A worked example: mean nearest-neighbour distance, maximum atomic spin moment and density in crystals of space group P-6m2 that contain carbon

Here we look at 7 crystals of space group P-6m2 that contain carbon. For each one, the mean nearest-neighbour distance, maximum atomic spin moment and density were computed with PBE, using the unnamed code, and the results are collected in the table.

| crystal | mean nearest-neighbour distance (Å) | max. spin moment of an atom (μB) | density (g/cm³) |
|---|---|---|---|
| TiTa8AlC6 | 2.2920 | 0.299 | 12.65 |
| LaDyRu6BC3 | 2.2893 | 4.718 | 10.18 |
| LaDyRu6B3C | 2.3153 | 4.756 | 9.92 |
| Nb3CrC2N2 | 2.1701 | 1.669 | 7.56 |
| Ca3VAs2C | 2.5943 | 1.637 | 3.51 |
| Ca3TiAs2C | 2.6278 | 0.565 | 3.37 |
| Ca3TiP2C | 2.6010 | 0.510 | 2.57 |

Start by finding the ends of the range. TiTa8AlC6 has the highest density in the table, 12.65 g/cm³, and Ca3TiP2C has the lowest density, 2.57 g/cm³. A crystal with a higher density will, more often than not, have a smaller mean nearest-neighbour distance. TiTa8AlC6 and Nb3CrC2N2 run against this tendency. TiTa8AlC6 has the higher density of the two (12.65 g/cm³ and 7.56 g/cm³), while its mean nearest-neighbour distance is larger (2.2920 Å and 2.1701 Å).

Keep in mind that PBE tends to give volumes a little larger than measured, which makes the densities slightly too low. We cannot tell from these calculations whether all of the crystals can be made. Some of them exist only on paper.